The table gives the refractive index and Poisson's ratio calculated for 9 crystals that contain magnesium. The calculations were performed with VASP at the PBE level.

```
crystal,long-wavelength refractive index,Poisson's ratio
Mg2Se3C2O3 (C2),1.96,0.3888
MgS (wurtzite),2.00,0.3430
Mg4Te3S (P-4m2),2.30,0.3408
Mg4TeSe3 (P-43m),2.22,0.3392
MgZnGeO4 (Imma),2.00,0.2889
Mg2ZrHfO6 (R3),2.00,0.2872
Mg4SiSnO8 (F-43m),1.84,0.2782
Mg2SnO4 (Pbam),1.90,0.2538
MgGeN2 (R-3m),2.53,0.1952
```

No clear relation between the refractive index and the Poisson's ratio is apparent in this table. Of all entries, MgGeN2 shows the highest refractive index (2.53) and Mg4SiSnO8 the lowest (1.84).